CP2K 2026.2 calculations with PBE gave the ionisation energy and band gap of the 10 films that contain nitrogen in the table. Relaxation of the structures had been done earlier, with PBEsol.

| crystal | crystal structure | film | ionisation energy (eV) | band gap (eV) |
|---|---|---|---|---|
| YSc4GaN6(110) | – | 9 Å, Ga at the surface | 4.4 | 0.4 |
| Sc3Al2N5(110) | C2/m | 11.6 Å | 4.6 | 0.7 |
| Sr3GaN3(0001) | P6_3/m | 5.4 Å | 3.3 | 0.9 |
| YSc3InN5(110) | I4mm | 6.9 Å | 3.5 | 0.9 |
| Sc3InN4(010) | C2/m | 6.4 Å | 4.2 | 1.1 |
| GaN(110) | zinc blende | 4.8 Å | 5.6 | 1.3 |
| Ge2SiN4(010) | P2_1/m | 6.1 Å | 6.2 | 1.4 |
| Ti2N2O(110) | Cmc2_1 | 5.1 Å | 4.8 | 2.2 |
| Ge2N2O(010) | Cc | 5.4 Å | 6.9 | 2.4 |
| MgSiN2(110) | I-42d | 9.8 Å | 5.4 | 2.7 |

In this table, a higher ionisation energy usually comes with a larger band gap. An exception: YSc4GaN6(110) has a higher ionisation energy than Sr3GaN3(0001) (4.4 eV against 3.3 eV), yet its band gap is smaller (0.4 eV against 0.9 eV).

Likewise, Sc3Al2N5(110) has a higher ionisation energy than Sc3InN4(010) (4.6 eV vs. 4.2 eV), while its band gap is smaller (0.7 eV vs. 1.1 eV). Of all entries, MgSiN2(110) reaches the largest band gap, 2.7 eV, while YSc4GaN6(110) has the smallest band gap, 0.4 eV.